This table gathers the volume per atom, bulk modulus, formation energy and Young's modulus of 12 crystals of space group P-4m2, all computed at the MACE-MPA-0 level with MACE 0.3.16.

| crystal | volume per atom (Å³) | bulk modulus (GPa) | formation energy (eV/atom) | Young's modulus (GPa) |
|---|---|---|---|---|
| MnCo4Ni3 | 11.2 | 178 | 0.000 | 253.84 |
| MgCdO2 | 14.5 | 96 | -1.930 | 82.18 |
| Al2Ga2Sb3As | 28.3 | 54 | -0.198 | 68.12 |
| Na3Ag3I2O2 | 20.5 | 42 | -0.826 | 45.78 |
| Ga6BiSbAs4 | 26.1 | 51 | -0.232 | 63.58 |
| MnCdTe2 | 34.8 | 38 | -0.323 | 34.42 |
| MgZnO2 | 12.3 | 120 | -2.165 | 116.98 |
| GaBP2 | 15.6 | 96 | -0.180 | 128.42 |
| MgHgO2 | 15.0 | 96 | -1.521 | 69.84 |
| RbScCuN2 | 19.3 | 54 | -0.431 | 41.39 |
| Nb3Co8Mo | 12.6 | 227 | -0.110 | 199.34 |
| Zn2SeO | 17.1 | 80 | -1.027 | 75.31 |

The Young's modulus ranges from 34.42 GPa for MnCdTe2 to 253.84 GPa for MnCo4Ni3. Crystals with a higher Young's modulus tend, on the whole, to have a higher bulk modulus as well. The tendency does not hold everywhere. For Ga6BiSbAs4, the Young's modulus is 63.58 GPa, above the 41.39 GPa of RbScCuN2, but the bulk modulus of Ga6BiSbAs4, 51 GPa, is lower than that of RbScCuN2, 54 GPa. In the series MgZnO2 116.98 GPa, MgCdO2 82.18 GPa, MgHgO2 69.84 GPa, only one element changes, moving down a group of the periodic table, and the Young's modulus falls at every step.